**Calculated band gaps of crystals that contain strontium**

Calculated values of the band gaps are presented for 9 crystals that contain strontium. The calculations were carried out with VASP at the mBJ level. The geometries used here were obtained from earlier relaxations with PBEsol. The mean atomic mass requires no calculation, as it is fixed by the chemical formula.

| crystal | structure | band gap (eV) | mean atomic mass (u) |
|---|---|---|---|
| Sr2ZrSnO6 | Fm-3m | 5.57 | 48.1 |
| Sr2ZrSnO6 | P4/mmm | 4.85 | 48.1 |
| SrZrO3 | I4/mcm | 4.69 | 45.4 |
| Sr2ZrSnO6 | P4/m | 4.45 | 48.1 |
| Sr2MgSO6 | Fm-3m | 3.95 | 32.8 |
| Sr2HfPbO6 | P4/mmm | 3.02 | 65.7 |
| SrTiO3 | I4/mcm | 2.97 | 36.7 |
| SrTaNO2 | I4/mcm | 2.21 | 62.9 |
| SrAl2SnO6 | R32 | 2.04 | 35.6 |

- Values of the band gap range from 2.04 eV for SrAl2SnO6 to 5.57 eV for Sr2ZrSnO6 (Fm-3m).
- The data provide no clear evidence of a correlation between the band gap and the mean atomic mass.
- Comparing Sr2HfPbO6 with SrTiO3, the band gap is almost unchanged (3.02 eV and 2.97 eV), yet the mean atomic mass separates them clearly, with 65.7 u and 36.7 u.